For 13 crystals that contain indium, the shear moduli were determined by calculation. The method was MACE-MPA-0 and the code was MACE 0.3.16. The mean atomic mass is not a calculated quantity but follows directly from the chemical formula.

| crystal | shear modulus (GPa) | mean atomic mass (u) |
|---|---|---|
| Y2Sc2AlInAs6 (P2/m) | 32.9 | 71.6 |
| In4CuAu (I422) | 13.0 | 120.0 |
| MgAlIn3CdO8 (R3m) | 54.4 | 45.4 |
| GaIn2Sb3 (C222_1) | 20.3 | 110.8 |
| InNi2As (Pmn2_1) | 39.6 | 76.8 |
| Al2In2SbAs2P (Pmm2) | 27.4 | 73.3 |
| ScAlGa6In4N12 (Cm) | 61.3 | 46.6 |
| Sc4AlInN6 (Cmmm) | 133.2 | 33.8 |
| ZnInCdNi (P4mm) | 12.7 | 87.8 |
| AlInFe2Co4 (R-3m) | 81.4 | 61.2 |
| YInN2 (P4/mmm) | 91.5 | 57.9 |
| Ba10Al10InSb (Pmm2) | 18.1 | 85.4 |
| LiMg2Sc3In2 (P-4m2) | 31.8 | 52.5 |

The highest shear modulus in the table belongs to Sc4AlInN6 (133.2 GPa), and the lowest to ZnInCdNi (12.7 GPa). The shear modulus and the mean atomic mass broadly move in opposite directions: where the former is higher, the latter is usually lower. One exception is YInN2 relative to MgAlIn3CdO8. The shear modulus is 91.5 GPa for YInN2 and 54.4 GPa for MgAlIn3CdO8, but the mean atomic mass of YInN2, 57.9 u, is higher than the 45.4 u of MgAlIn3CdO8. Likewise, InNi2As exceeds LiMg2Sc3In2 in shear modulus, with a higher value of 39.6 GPa against 31.8 GPa, whilst its mean atomic mass of 76.8 u is higher than the 52.5 u obtained for LiMg2Sc3In2. The mean shear modulus is 95.3 GPa for the 3 crystals that contain nitrogen and 33.2 GPa for all others.